Crystals that contain sodium: band gap, mean nearest-neighbour distance and density

This table covers 13 crystals that contain sodium. It gives their band gap, mean nearest-neighbour distance and density, calculated with r2SCAN. The program was VASP 6.6.1. Unlike the other columns, the mean atomic mass follows from the formula.

```
crystal               band gap (eV)  mean nearest-neighbour distance (Å)  density (g/cm³)  mean atomic mass (u)
CsNaGe2Br6 (Pm)                3.35                                 2.66             3.65                    78
Na2PdBr3Cl (Amm2)              0.99                                 2.55             3.78                    61
Na2TiZnSe3S (Cm)               0.95                                 2.50             3.67                    54
Cs2NaAlCl6 (Fm-3m)             4.90                                 2.65             3.23                    53
Na6ZnSe4 (P6_3mc)              2.31                                 2.69             3.25                    47
Na2SnCl6 (Fm-3m)               2.89                                 2.66             2.65                    42
NaZnN (half-Heusler)           0.00                                 2.28             4.64                    34
Na4Mg2SeS3 (Pmm2)              3.20                                 2.64             2.07                    32
NaTeHO4 (P2_1/c)               3.02                                 1.62             3.82                    31
Na3YF6 (P2_1/c)                7.59                                 2.19             3.25                    27
Na3GaF6 (Fm-3m)                6.54                                 2.10             3.25                    25
KNa2BN2 (I4/mmm)               2.50                                 1.98             2.27                    21
NaBF4 (Cmcm)                   9.20                                 1.55             2.66                    18
```

There is a positive tendency. Where the mean nearest-neighbour distance is larger, the mean atomic mass is mostly higher too. An exception: Na2SnCl6 has a larger mean nearest-neighbour distance than Na2PdBr3Cl (2.66 Å against 2.55 Å). Its mean atomic mass is lower all the same (42 u against 61 u). Na6ZnSe4 is also an exception. Its mean nearest-neighbour distance is larger than that of Na2TiZnSe3S, 2.69 Å against 2.50 Å. Yet its mean atomic mass is lower: 47 u against 54 u.